The table lists the minimum direct gap and electron affinity of 14 films that contain magnesium, calculated with PBE in SIESTA. The structures were not relaxed with the method used here but were obtained earlier with PBEsol.

| crystal | crystal structure | film | minimum direct gap (eV) | electron affinity (eV) |
|---|---|---|---|---|
| NaMgF3(100) | Pnma | 8.2 Å | 5.9 | 1.9 |
| Sr2MgB2S6(100) | C2/m | 4.8 Å | 2.0 | 1.9 |
| MgZnHF3(110) | Cmcm | 9.0 Å | 5.6 | 2.0 |
| MgScGaO4(11-20) | R3m | 6.6 Å | 3.3 | 2.4 |
| Mg2ZnSnO4(110) | I4mm | 4.3 Å | 2.1 | 2.4 |
| MgZnTe2(11-20) | R3m | 4.4 Å | 3.0 | 2.6 |
| MgTe(10-10) | wurtzite | 7.9 Å | 2.7 | 3.2 |
| Mg2Zn2CdS5(11-20) | R3m | 7.9 Å | 2.8 | 3.3 |
| Mg2ZnCdO4(110) | P4mm | 11.0 Å | 1.9 | 3.3 |
| MgHg4Te5(100) | I-4m2 | 6.9 Å | 1.2 | 3.8 |
| MgHgO2(11-20) | P3m1 | 6.7 Å | 1.6 | 4.1 |
| MgTiAu2Ge2(11-20) | R3m | 4.3 Å | 0.3 | 4.2 |
| MgTa2O6(001) | P4_2/mnm | 13.8 Å | 2.7 | 4.6 |
| Mg2SiSnN4(100) | I-4 | 9.4 Å | 0.2 | 4.8 |

The minimum direct gap is largest for NaMgF3(100) (5.9 eV) and smallest for Mg2SiSnN4(100) (0.2 eV). As a rule, a larger electron affinity goes with a smaller minimum direct gap, though not in every case. Compare MgZnTe2(11-20) (electron affinity 2.6 eV, minimum direct gap 3.0 eV) with Sr2MgB2S6(100) (electron affinity 1.9 eV, minimum direct gap 2.0 eV). The electron affinity is larger for MgZnTe2(11-20), but the minimum direct gap is larger, contrary to the tendency.